For 17 point defects in crystals that contain gold, the distance to the site's neighbours and change in volume per atom were computed with r2SCAN, using VASP. The results are given in the table.

```
crystal     crystal structure                                                             defect  mean distance to neighbours (Å)  change in volume (%)
RbAu                CsCl type                                         Hg-doped, cell of 32 atoms                           3.6901                  0.71
CsAu                CsCl type                                         Hg-doped, cell of 32 atoms                           3.8557                  1.12
Li2CdAu               Heusler                                                             25% Hg                           2.8051                  2.49
Ti3Au                   Pm-3n                                                             25% Ag                           2.8605                  0.44
Cs2AgAuCl6             I4/mmm                                         Se-doped, cell of 30 atoms                           2.4454                  0.92
KIn6Au4                 P-6m2                                                           16.7% Cd                           2.9080                 -0.39
Ag3Au              Cu3Au type                                         Zn-doped, cell of 32 atoms                           2.8748                 -0.47
InAu3                    Pmmn                                                             25% Sn                           2.9893                  0.62
Zr3Au                   Pm-3n                                         Cu-doped, cell of 32 atoms                           3.0622                 -0.41
InAu2Sb                  Pmmn                                                             25% Pb                           2.9990                  1.70
AgAuPd4Sn4                 Pm                                                             25% Sb                           2.9174                  0.82
InAu2Bi                 P-6m2                                         Al-doped, cell of 32 atoms                           2.7473                 -0.92
AuSnBi                   P3m1                                         Li-doped, cell of 27 atoms                           2.7568                 -2.69
CuAu7                   Fm-3m                                         Pt-doped, cell of 32 atoms                           2.9180                  0.38
AuSn                NiAs type                                                             25% Cu                           2.7164                 -5.01
Be4CdAu3                   R3                                                           6.25% Zn                           2.8380                  1.76
MgAuSb                  I-4m2  Te-doped, −2% biaxial strain in the (001) plane, cell of 24 atoms                           2.8980                  1.29
```

Sorting the table by change in volume per atom does not bring the distance to the site's neighbours into any recognizable order.